This table lists 16 films with (11-20) faces. For each one it gives the mean nearest-neighbour distance and surface energy. All values were calculated with PET-OMat-S in UPET 0.3.1.

```
crystal         crystal structure    film  mean nearest-neighbour distance (Å)  surface energy (J/m²)
ZrHf(11-20)               WC type   6.3 Å                                3.042                   1.76
AlSb(11-20)              wurtzite  10.9 Å                                2.676                   0.48
InCu2Sb(11-20)              P-6m2   8.4 Å                                2.601                   0.77
CoPt(11-20)               WC type   8.0 Å                                2.591                   2.24
CaSi2(11-20)                 R-3m   9.7 Å                                2.551                   0.91
CoRh(11-20)               WC type   8.0 Å                                2.510                   2.37
Cu3Au(11-20)                 R-3m   8.1 Å                                2.501                   1.20
CuAgBr2(11-20)                R3m   8.4 Å                                2.468                   0.03
ZnCo(11-20)               WC type   6.4 Å                                2.408                   1.43
Si6GeC(11-20)                 R3m   9.2 Å                                2.177                   1.17
AlBAs2(11-20)                 R3m   7.4 Å                                2.167                   0.55
ScAlN2(11-20)                R-3m   4.6 Å                                2.060                   2.82
Al2PN(11-20)                 R-3m   9.4 Å                                2.029                   0.22
GaInN2(11-20)                P3m1   6.7 Å                                1.961                   1.22
LiFeN(11-20)               P6_3mc   5.9 Å                                1.838                   1.35
InBPN(11-20)                  R3m   5.1 Å                                1.748                   0.93
```

Which crystal has the highest surface energy? That's ScAlN2(11-20), at 2.82 J/m². The lowest belongs to CuAgBr2(11-20), at 0.03 J/m². Compare the mean nearest-neighbour distance with the surface energy. There's no clear pattern in this table. The mean nearest-neighbour distance of ScAlN2(11-20) is 2.060 Å. For Al2PN(11-20) it's 2.029 Å. Almost the same. But the surface energy is 2.82 J/m² for one and 0.22 J/m² for the other.